## Net spin moment per atom and band gap of crystals of four elements

Using VASP and mBJ, the net spin moment per atom and band gap were calculated for 10 crystals of four elements. The results are tabulated below. The geometries were taken from an earlier relaxation performed with PBEsol. The mean atomic mass given in the table is derived from the composition alone.

| crystal | mean atomic mass (u) | net moment per atom (μB) | band gap (eV) |
|---|---|---|---|
| TiNi4SnO8 (F-43m) | 38 | 0.57 | 2.5 |
| Cu2GeSnO6 (R3) | 41 | 0.20 | 0.0 |
| CdCuGeO4 (Pmc2_1) | 45 | 0.14 | 2.4 |
| KCrAs2S7 (C2) | 42 | 0.27 | 1.6 |
| HfTiMn2O6 (R3) | 43 | 0.00 | 2.2 |
| Co2WSnO7 (Cm) | 48 | 0.55 | 2.3 |
| AlFe2BiO6 (R3) | 44 | 0.00 | 1.9 |
| CoCu2SnS4 (Fmm2) | 54 | 0.00 | 0.4 |
| LaAlFe2O6 (R3) | 37 | 0.00 | 2.2 |
| ScAlFe2O6 (R3) | 28 | 0.00 | 2.4 |

Of the crystals in the table, 4 contain tin. Their mean net spin moment per atom is 0.33 μB, while that of the rest is 0.07 μB. Comparing the band gap with the net spin moment per atom across the table reveals no consistent pattern.